For 7 crystals of space group I4/mmm we have calculated the degree of spin polarisation near the Fermi level and maximum atomic spin moment with r2SCAN, using the unnamed code, and the results are collected in the following table. All crystal structures were first relaxed with a different method, namely PBE, and then used in these calculations. The mean atomic mass needs no calculation of this kind, since the formula determines it.

\begin{tabular}{lrrr}
\hline
crystal & mean atomic mass (u) & degree of spin polarisation (\%) & max. spin moment of an atom (μB) \\
\hline
La2NiS4 & 66.4 & 48.03 & 0.886 \\
TiAl2Ni & 40.1 & 48.15 & 1.198 \\
Co2Cu & 60.5 & 62.21 & 1.891 \\
PrPd2Sb2 & 119.5 & 65.70 & 2.332 \\
PrNi2Sb2 & 100.4 & 66.75 & 2.384 \\
Ni2Pt & 104.2 & 70.39 & 0.900 \\
SmHfSi & 119.0 & 74.29 & 5.671 \\
\hline
\end{tabular}

A higher mean atomic mass mostly goes together with a higher degree of spin polarisation near the Fermi level in this table, although some crystals depart from this. The tendency does not hold for PrPd2Sb2 and Ni2Pt. Here the crystal with the higher mean atomic mass, PrPd2Sb2 (119.5 u against 104.2 u), has the lower degree of spin polarisation near the Fermi level: 65.70 % against 70.39 %. The 4 crystals that contain nickel have a mean degree of spin polarisation near the Fermi level of 58.33 %, the others one of 67.40 %.